## Band gaps on the k-point mesh of crystals that contain bismuth

Below are band gaps on the k-point mesh of 14 crystals that contain bismuth, calculated with PBE+U using VASP. Zero stands for any gap under 0.1 eV. The mean atomic mass is not a computed result, it follows from the formula.

```
crystal       structure  gap on the k-point mesh (eV)  mean atomic mass (u)
NaCo4BiO7        Cmc2_1                          0.00                 44.59
Ni2AgBiO4          C2/m                          1.59                 62.28
Mn2Bi2O7           C2/m                          0.00                 58.17
EuNi2Bi2         P4/nmm                          0.00                137.46
V5Bi3O14             Cm                          0.00                 50.26
NiBi2O4        P4_2/mbc                          1.98                 77.24
VZn2BiO6            P-1                          2.77                 48.67
V4BiO10            C2/m                          0.72                 38.18
Sr2EuAlBi3         Cmce                          0.27                140.16
LiV4Bi5O18           Cm                          2.06                 55.13
Fe2Pb4Bi2O13       Imm2                          0.00                 74.59
RbNiBiF6           Imma                          4.03                 51.90
Mn2Bi3Sb3O14       R-3m                          1.62                 60.28
Gd2ZnBi2           Ibam                          0.00                159.57
```

In this set, the band gap on the k-point mesh shows no clear trend with the mean atomic mass. For the 4 entries that contain nickel, the band gap on the k-point mesh averages 1.90 eV. The remaining ones average 0.74 eV.

Not all of these crystals are known to be makeable, and some exist only as calculations. These results don't settle that.